# Computed elastic constant C12, mean nearest-neighbour distance and heat capacity at 300 K of crystals that contain titanium

We report the elastic constant C12, mean nearest-neighbour distance and heat capacity at 300 K of 7 crystals that contain titanium. All values were obtained from PET-OMAD-S calculations performed with UPET 0.3.1.

| crystal | C12 (GPa) | mean nearest-neighbour distance (Å) | isobaric heat capacity at 300 K (J/(K·mol of atoms)) |
|---|---|---|---|
| TiGa3 (I4/mmm) | 95.0 | 2.65 | 24.06 |
| TiAlCu2 (Heusler) | 118.7 | 2.58 | 23.60 |
| TiNiGe (half-Heusler) | 98.5 | 2.42 | 22.89 |
| TiNiSi (half-Heusler) | 92.5 | 2.39 | 21.81 |
| HfTi2C3 (I4/mmm) | 169.6 | 2.13 | 18.33 |
| HfTi2CN2 (I4/mmm) | 182.3 | 2.11 | 18.94 |
| Zr3TiH8 (I4/mmm) | 132.0 | 1.97 | 9.96 |

A larger mean nearest-neighbour distance is, for the most part, accompanied by a higher heat capacity at 300 K. This tendency is not without exceptions. Although HfTi2C3 has the larger mean nearest-neighbour distance (2.13 Å against 2.11 Å for HfTi2CN2), its heat capacity at 300 K of 18.33 J/(K·mol of atoms) is lower than that of HfTi2CN2, 18.94 J/(K·mol of atoms).